Here 11 crystals of space group R3m are listed with elastic constant C11, estimated Vickers hardness and Poisson's ratio. These values were calculated in VASP with PBE.

| crystal | C11 (GPa) | estimated Vickers hardness (GPa) | Poisson's ratio |
|---|---|---|---|
| GaBSbP | 175.95 | 9.3 | 0.20 |
| AlBSbP | 172.89 | 8.8 | 0.22 |
| InBSbP | 130.77 | 6.7 | 0.24 |
| Si6SnC | 173.49 | 8.5 | 0.24 |
| GaAlN2 | 366.16 | 16.7 | 0.25 |
| Al3GaSb3As | 96.25 | 4.6 | 0.25 |
| AlGa3InSb5 | 79.93 | 3.8 | 0.26 |
| Al4SbAsP2 | 125.80 | 5.9 | 0.26 |
| In5AsP4 | 103.00 | 4.5 | 0.28 |
| AlIn4As3P2 | 99.01 | 4.4 | 0.28 |
| Al5As2PN2 | 114.36 | 4.1 | 0.37 |

At 0.37, Al5As2PN2 has the highest Poisson's ratio in the table. At the other end stands GaBSbP, with 0.20. Where the Poisson's ratio is higher, the estimated Vickers hardness is usually lower. Compare GaAlN2 with AlBSbP. The Poisson's ratio of GaAlN2 is higher: 0.25 against 0.22. The estimated Vickers hardness of GaAlN2 is higher: 16.7 GPa against 8.8 GPa. The 3 crystals that contain boron have a mean Poisson's ratio of 0.22. For the others the mean is 0.27.